Band gaps of crystals that contain potassium

For 11 crystals that contain potassium I computed the band gaps with PBEsol. The calculations were carried out in Quantum ESPRESSO, and the table summarizes the results. The structures used here had been relaxed with PBE in advance. I obtained the mean atomic mass from the chemical formula alone, not from the calculations.

```
crystal    structure  mean atomic mass (u)  band gap (eV)
KMnP          P4/nmm                 41.67            0.0
KNaTaNbO6      F-43m                 43.19            1.8
KNaTe           Pnma                 63.23            1.9
KAu2        P6_3/mmc                144.35            0.0
KBiTe2          R-3m                125.82            1.0
KScRu2O6        Amm2                 38.22            0.0
KLaWO4          I4mm                 60.83            0.0
KNa2SbCl6       P4/m                 41.95            1.1
K2CoAgF6       Fm-3m                 35.90            0.0
K2NaNb3O9       P3m1                 34.93            2.4
KYZr2O6         Amm2                 40.64            3.7
```

The 4 crystals that contain sodium have a mean band gap of 1.8 eV, compared with 0.7 eV for the remaining ones. I see no systematic connection between the band gap and the mean atomic mass in these data.

Measured band gaps are usually larger than those calculated with PBEsol.